Here we gather the calculated shear modulus and bulk modulus of 11 crystals that contain bismuth. Every value was obtained with PBEsol using the unnamed plane-wave code.

```
crystal         structure  shear modulus (GPa)  bulk modulus (GPa)
Al2GaCd3Bi3Te3         Cm                   18                41.5
Sr2ZnBiP           P2_1/m                   19                34.4
Ba3Na3BiP2            P-6                   20                31.9
Ba8Bi4H2O          I4/mmm                   20                33.7
AlGa3Bi3P            Pmm2                   24                49.5
Al2In2BiAs3          Amm2                   26                54.8
Al6BiSbAs4           C222                   34                62.7
CrBiO3                R32                   41               152.6
Ca6PbBiN2           Fm-3m                   43                57.4
NaBiO3               R-3c                   46               104.0
Ni2SnBi             P-6m2                   51               116.7
```

The two ends of the table in bulk modulus are CrBiO3, with 152.6 GPa, and Ba3Na3BiP2, with 31.9 GPa, the former having the highest bulk modulus and the latter the lowest bulk modulus. A general trend links the two properties, in that a higher bulk modulus usually comes with a higher shear modulus. A counterexample is provided by Al2GaCd3Bi3Te3, whose bulk modulus of 41.5 GPa is higher than the 31.9 GPa of Ba3Na3BiP2, while its shear modulus (18 GPa) is nevertheless lower than the 20 GPa of Ba3Na3BiP2.